Here are 12 mercury vacancies, with their maximum shift of a host atom and outward shift of the neighbours as calculated with PET-OMAD-S using UPET.

| crystal | crystal structure | defect | max. shift of a host atom (Å) | mean outward shift of neighbours (Å) |
|---|---|---|---|---|
| CdHg5Te6 | P31m | Hg vacancy (site 1 of 2), cell of 35 atoms | 0.36 | −0.341 |
| MgCdHgTe3 | Imm2 | Hg vacancy, cell of 29 atoms | 0.35 | −0.335 |
| Cd2HgTe3 | I-4m2 | Hg vacancy, cell of 29 atoms | 0.34 | −0.335 |
| CdHg3Te4 | Pmm2 | Hg vacancy (site 2 of 4), cell of 31 atoms | 0.40 | −0.322 |
| CdHgTeS | P-4m2 | Hg vacancy, cell of 31 atoms | 0.64 | −0.297 |
| Cu2HgSiTe4 | I-42m | Hg vacancy, cell of 31 atoms | 0.29 | −0.276 |
| Zn3Hg2S5 | R3m | Hg vacancy (site 1 of 2), cell of 29 atoms | 0.31 | −0.269 |
| ZnHgS2 | P3m1 | Hg vacancy, cell of 35 atoms | 0.31 | −0.238 |
| ZnHgTeS | R3m | Hg vacancy, cell of 27 atoms | 0.24 | −0.147 |
| LaHg2 | P6/mmm | Hg vacancy, cell of 35 atoms | 0.20 | −0.134 |
| Ti3Hg | Pm-3n | Hg vacancy, cell of 31 atoms | 0.03 | −0.034 |
| HgSe | P3_121 | Hg vacancy, cell of 23 atoms | 0.29 | 0.135 |

Looking at maximum shift of a host atom alone, the Hg vacancy in CdHgTeS leads with 0.64 Å, and the Hg vacancy in Ti3Hg trails with 0.03 Å. As a rule, the outward shift of the neighbours falls as the maximum shift of a host atom rises in this table. The Hg vacancy in CdHgTeS and the Hg vacancy in MgCdHgTe3 go against this tendency. The Hg vacancy in CdHgTeS has the larger maximum shift of a host atom (0.64 Å against 0.35 Å), yet its outward shift of the neighbours is larger than that of the Hg vacancy in MgCdHgTe3: −0.297 Å compared with −0.335 Å. For maximum shift of a host atom, the 5 crystals that contain cadmium average 0.42 Å, against 0.24 Å for the others.